The table covers 12 crystals that contain sulfur. Its columns give the minimum direct gaps, as calculated with LDA in Quantum ESPRESSO 7.5. All structures were first relaxed with PBEsol. The values were then calculated on these structures. Unlike the other values, the mean atomic mass follows directly from the formula.

\begin{tabular}{lrrr}
\hline
crystal & structure & mean atomic mass (u) & minimum direct gap (eV) \\
\hline
K2CdSiS4 & I-42m & 43.4 & 1.958 \\
LiAg2PS4 & I-42m & 47.7 & 1.672 \\
Li2AuAsS4 & P-42m & 51.8 & 0.505 \\
RbYS2 & R-3m & 59.6 & 2.745 \\
ZnS & P6\_3mc & 48.7 & 1.994 \\
Cd4HgS5 & Cm & 81.1 & 0.474 \\
Zn2TeS & R3m & 72.6 & 0.169 \\
MgZnHgS3 & P3m1 & 64.4 & 0.726 \\
Zn3CdHgS5 & R3m & 66.9 & 0.613 \\
CsCSN & Pbcm & 47.7 & 3.892 \\
KCSN & Pbcm & 24.3 & 3.883 \\
Zr3HfS8 & I-42m & 59.1 & 0.968 \\
\hline
\end{tabular}

The table shows a tendency. The larger the minimum direct gap, the lower the mean atomic mass, in most cases. RbYS2 and LiAg2PS4 are an exception. RbYS2 has the larger minimum direct gap (2.745 eV against 1.672 eV). Yet its mean atomic mass is higher, at 59.6 u against 47.7 u.

MgZnHgS3 and Li2AuAsS4 likewise depart from the pattern. Although MgZnHgS3 has a larger minimum direct gap (0.726 eV versus 0.505 eV), its mean atomic mass is higher (64.4 u versus 51.8 u). The mean minimum direct gap is 0.604 eV for the 3 crystals that contain mercury. It is 1.976 eV for the rest.